For 10 crystals with the rock-salt structure, the density and lattice parameter a were calculated with MACE-MPA-0+D3(BJ) using MACE, and the results are given below. The column for mean atomic mass follows from the formula of each crystal and does not depend on the calculations.

| crystal | density (g/cm³) | mean atomic mass (u) | a (Å) |
|---|---|---|---|
| KCl | 2.0 | 37.27 | 6.2786 |
| CsCl | 3.3 | 84.18 | 6.9498 |
| CaSe | 3.9 | 59.52 | 5.8914 |
| BaS | 4.3 | 84.70 | 6.3990 |
| ScN | 4.4 | 29.48 | 4.4759 |
| BaSe | 5.0 | 108.15 | 6.6004 |
| ZnS | 5.1 | 48.72 | 5.0223 |
| BaTe | 5.1 | 132.47 | 6.9924 |
| BaO | 6.0 | 76.66 | 5.5432 |
| AgBr | 6.6 | 93.89 | 5.7468 |

BaTe has the largest lattice parameter a in the table, 6.9924 Å, and ScN has the smallest, 4.4759 Å. The mean atomic mass and the lattice parameter a tend to rise together: a higher mean atomic mass usually goes with a larger lattice parameter a.

The tendency does not hold for BaO and KCl. Although the mean atomic mass of BaO is higher (76.66 u against 37.27 u), its lattice parameter a is smaller (5.5432 Å against 6.2786 Å). The series BaO 5.5432 Å, BaS 6.3990 Å, BaSe 6.6004 Å, BaTe 6.9924 Å differs in only one element, taken further down the same group each time, and the lattice parameter a increases throughout.